Films with (110) faces: mean nearest-neighbour distance and surface energy

This table covers 18 films with (110) faces and gives mean nearest-neighbour distance and surface energy for each. The values come from r2SCAN calculations run in the unnamed code.

```
crystal        crystal structure    film  mean nearest-neighbour distance (Å)  surface energy (J/m²)
Ta5CoMo4(110)             P4/mmm   9.0 Å                                 2.66                  2.762
Pt(110)                      fcc   6.9 Å                                 2.64                  2.045
IrRuSiGe(110)               P4mm   8.2 Å                                 2.50                  1.258
Al2CoRu(110)             Heusler   8.3 Å                                 2.49                  2.524
LaC2(110)                 I4/mmm  16.8 Å                                 1.74                  0.665
Sc5GeTe4(110)               I4/m  12.9 Å                                 2.76                  0.541
TiNbC2(110)               P4/mmm   6.6 Å                                 2.14                  1.583
Sc6As2S(110)                C2/m  10.6 Å                                 2.62                  1.492
ThGe2(110)              I4_1/amd   4.3 Å                                 2.73                  0.980
NiW(110)                  P4/mmm   7.5 Å                                 2.52                  2.939
TlBi(110)            zinc blende   4.8 Å                                 2.96                  0.200
Cd2SeS(110)                I-42d   4.2 Å                                 2.49                  0.347
TiNbRu2(110)              P4/mmm   6.5 Å                                 2.64                  2.455
Ti4Al5Ag(110)             P4/mmm   6.0 Å                                 2.77                  1.723
ZrTi2N2O(110)               I4mm  10.9 Å                                 2.10                  1.236
NiCu(110)                 P4/mmm  10.3 Å                                 2.44                  2.216
TaAgS3(110)                 Cmcm  13.0 Å                                 2.45                  0.871
In(110)                      bcc  10.5 Å                                 3.18                  0.349
```

At the top for surface energy stands NiW(110), with 2.939 J/m². At the bottom stands TlBi(110), with 0.200 J/m². In this table the surface energy neither rises nor falls with the mean nearest-neighbour distance in any clear way.